Results for crystals that contain oxygen: elastic constant C11, elastic constant C44 and Young's modulus

In this table you will find 8 crystals that contain oxygen. I computed their elastic constant C11, elastic constant C44 and Young's modulus with PBE+D3, running CP2K 2026.2.

\begin{tabular}{lrrr}
\hline
crystal & C11 (GPa) & C44 (GPa) & Young's modulus (GPa) \\
\hline
CaO (rock salt) & 221.84 & 75.22 & 190.34 \\
LuBiO3 (P3m1) & 185.31 & 57.86 & 72.28 \\
SrO (rock salt) & 178.26 & 53.89 & 144.71 \\
Ca3PbO (Pm-3m) & 108.82 & 50.46 & 108.41 \\
CdO (rock salt) & 184.34 & 43.84 & 118.37 \\
BaO (rock salt) & 127.36 & 34.93 & 96.07 \\
ZnO (wurtzite) & 182.89 & 32.86 & 102.76 \\
Ba2O3 (I4\_1md) & 92.29 & 18.52 & 64.47 \\
\hline
\end{tabular}

On the whole, crystals with a higher elastic constant C11 also have a higher elastic constant C44, though the rule is not strict. Not every pair fits. For ZnO and Ca3PbO the elastic constant C11 is 182.89 GPa and 108.82 GPa, the elastic constant C44 32.86 GPa and 50.46 GPa, so ZnO has the lower elastic constant C44 in spite of its higher elastic constant C11. Likewise, CdO has a higher elastic constant C11 than SrO, at 184.34 GPa compared with 178.26 GPa, while its elastic constant C44, 43.84 GPa, is lower than that of SrO, which is 53.89 GPa. I would single out LuBiO3 and ZnO: close in elastic constant C11 (185.31 GPa, 182.89 GPa), clearly apart in elastic constant C44 (57.86 GPa, 32.86 GPa). I find a fall in elastic constant C11 at each step of CaO 221.84 GPa, SrO 178.26 GPa, BaO 127.36 GPa, where one element is replaced by the one below it in the group. I find the highest elastic constant C11 for CaO, at 221.84 GPa, and the lowest for Ba2O3, at 92.29 GPa.